### Calculated band gaps of crystals that contain tellurium

The table lists the band gaps of 16 crystals that contain tellurium, calculated with PBEsol in GPAW. The structures used here are those relaxed with r2SCAN. The mean atomic mass is taken from the formula, not from any calculation.

```
crystal               mean atomic mass (u)  band gap (eV)
AlAgTe2 (I-42d)                      97.51           1.06
Li2Te (antifluorite)                 47.16           3.11
Zn4TeSe2S (P-42m)                    72.39           1.01
Cd3Te2Se (P3m1)                     111.90           0.21
MgZnTe2 (R3m)                        86.22           1.28
MnCdTe2 (Cm)                        105.64           1.05
Cd4Te3Se (Cm)                       113.93           0.35
HgTe (rock salt)                    164.09           0.00
MnCu2GeTe4 (I-42m)                   95.63           0.00
Cu2HgSiTe4 (I-42m)                  108.27           0.00
Zn4Te2SeS (P3m1)                     78.47           0.44
MgZnHgTe3 (Imm2)                    112.18           0.62
Mg3Zn2CdTe6 (Pm)                     90.14           1.19
ZnHg2Te3 (Imm2)                     141.56           0.00
Cd2TeSe (P4/nmm)                    107.85           0.00
ZnCd5Te6 (C2/m)                     116.09           0.00
```

Mean atomic mass and band gap tend to run opposite ways: a higher mean atomic mass mostly means a smaller band gap. MgZnHgTe3 is an exception: its mean atomic mass is higher than that of MnCu2GeTe4 (112.18 u against 95.63 u), yet its band gap is larger (0.62 eV against 0.00 eV). Band gaps calculated with PBEsol are usually smaller than measured ones.